### Point defects in crystals that contain oxygen: density of states near the Fermi level and change in volume per atom

This table reports calculated density of states near the Fermi level and change in volume per atom for 16 point defects in crystals that contain oxygen. The calculations were made with r2SCAN in the unnamed plane-wave code.

```json
[
  {"crystal": "La5Sn3O", "crystal structure": "I4/mcm", "defect": "Cl-doped, cell of 36 atoms", "DOS within 0.4 eV of the Fermi level (states/eV per atom)": 0.826, "change in volume (%)": 0.970},
  {"crystal": "BaRuO3", "crystal structure": "P6_3/mmc", "defect": "S-doped, cell of 30 atoms", "DOS within 0.4 eV of the Fermi level (states/eV per atom)": 0.656, "change in volume (%)": 4.236},
  {"crystal": "La3GaO", "crystal structure": "Pm-3m", "defect": "B-doped, cell of 40 atoms", "DOS within 0.4 eV of the Fermi level (states/eV per atom)": 0.608, "change in volume (%)": 2.530},
  {"crystal": "CuO", "crystal structure": "P4_2/mmc", "defect": "F-doped, cell of 32 atoms", "DOS within 0.4 eV of the Fermi level (states/eV per atom)": 0.592, "change in volume (%)": 1.108},
  {"crystal": "CoPtO2", "crystal structure": "R-3m", "defect": "Li-doped, cell of 28 atoms", "DOS within 0.4 eV of the Fermi level (states/eV per atom)": 0.466, "change in volume (%)": -0.881},
  {"crystal": "IrO2", "crystal structure": "rutile", "defect": "12.5% Se", "DOS within 0.4 eV of the Fermi level (states/eV per atom)": 0.458, "change in volume (%)": 0.970},
  {"crystal": "NbO", "crystal structure": "Pm-3m", "defect": "S-doped, cell of 24 atoms", "DOS within 0.4 eV of the Fermi level (states/eV per atom)": 0.382, "change in volume (%)": 4.117},
  {"crystal": "TaWO4", "crystal structure": "Cmmm", "defect": "12.5% Br", "DOS within 0.4 eV of the Fermi level (states/eV per atom)": 0.356, "change in volume (%)": 20.245},
  {"crystal": "MgCu2O3", "crystal structure": "Pmmn", "defect": "As-doped, cell of 48 atoms", "DOS within 0.4 eV of the Fermi level (states/eV per atom)": 0.350, "change in volume (%)": 3.611},
  {"crystal": "LaCuO3", "crystal structure": "R-3c", "defect": "25% Cd", "DOS within 0.4 eV of the Fermi level (states/eV per atom)": 0.261, "change in volume (%)": 6.067},
  {"crystal": "VO2", "crystal structure": "P4_2/mnm", "defect": "S-doped, cell of 24 atoms", "DOS within 0.4 eV of the Fermi level (states/eV per atom)": 0.228, "change in volume (%)": 13.060},
  {"crystal": "Ba2Nb5O9", "crystal structure": "P4/mmm", "defect": "Sb-doped, cell of 32 atoms", "DOS within 0.4 eV of the Fermi level (states/eV per atom)": 0.206, "change in volume (%)": 3.759},
  {"crystal": "La2CuO4", "crystal structure": "Cmce", "defect": "6.25% N", "DOS within 0.4 eV of the Fermi level (states/eV per atom)": 0.166, "change in volume (%)": -0.839},
  {"crystal": "ReMoO6", "crystal structure": "P4mm", "defect": "V-doped, cell of 32 atoms", "DOS within 0.4 eV of the Fermi level (states/eV per atom)": 0.162, "change in volume (%)": -0.216},
  {"crystal": "La3Ni2O6", "crystal structure": "I4/mmm", "defect": "N-doped, cell of 33 atoms", "DOS within 0.4 eV of the Fermi level (states/eV per atom)": 0.152, "change in volume (%)": 2.246},
  {"crystal": "LaNiO3", "crystal structure": "R-3c", "defect": "Hf-doped, cell of 40 atoms", "DOS within 0.4 eV of the Fermi level (states/eV per atom)": 0.119, "change in volume (%)": 0.016}
]
```

At 0.826 states/eV per atom, the density of states near the Fermi level of Cl-doped La5Sn3O is the highest in the set. The lowest density of states near the Fermi level belongs to Hf-doped LaNiO3, with 0.119 states/eV per atom. Sorting the crystals by density of states near the Fermi level does not bring their changes in volume per atom into any recognizable pattern.